We calculated the substitution energy and distance to the site's neighbours of 10 point defects in crystals that contain germanium with PET-OMat-S, using UPET. The values are collected below.

| crystal | crystal structure | defect | substitution energy (eV) | mean distance to neighbours (Å) |
|---|---|---|---|---|
| Zn2AuPtGe2 | R3m | Ga-doped, cell of 24 atoms | -0.29 | 2.8596 |
| Si3Ge3N8 | Cc | Sb-doped, cell of 28 atoms | 3.13 | 2.0319 |
| Si5Ge | C2/m | Sb-doped, cell of 24 atoms | 0.92 | 2.5910 |
| Hf3Ge2 | P4/mbm | As-doped, cell of 30 atoms | -0.49 | 2.7936 |
| Fe3Ge | Cu3Au type | Mn-doped, cell of 32 atoms | -0.07 | 2.5779 |
| PtGeSe2S2 | – | Cl-doped, sheet, cell of 36 atoms | -0.18 | 2.6075 |
| Si5Ge2Sn | P3m1 | Sb-doped, cell of 32 atoms | 0.80 | 2.6245 |
| SiGeSnN4 | P2_1/m | Ga-doped, cell of 28 atoms | -0.58 | 1.9340 |
| Pt4SiGe | C2/m | Sb-doped, cell of 24 atoms | 1.76 | 2.6638 |
| RuGe | CsCl type | Pd-doped, cell of 32 atoms | 0.38 | 2.6868 |

Across the table the distance to the site's neighbours ranges from 1.9340 Å for Ga-doped SiGeSnN4 to 2.8596 Å for Ga-doped Zn2AuPtGe2. The distance to the site's neighbours varies without a clear pattern when the crystals are ordered by substitution energy.

The defects are neutral, and their energies are for atoms exchanged with the pure elements.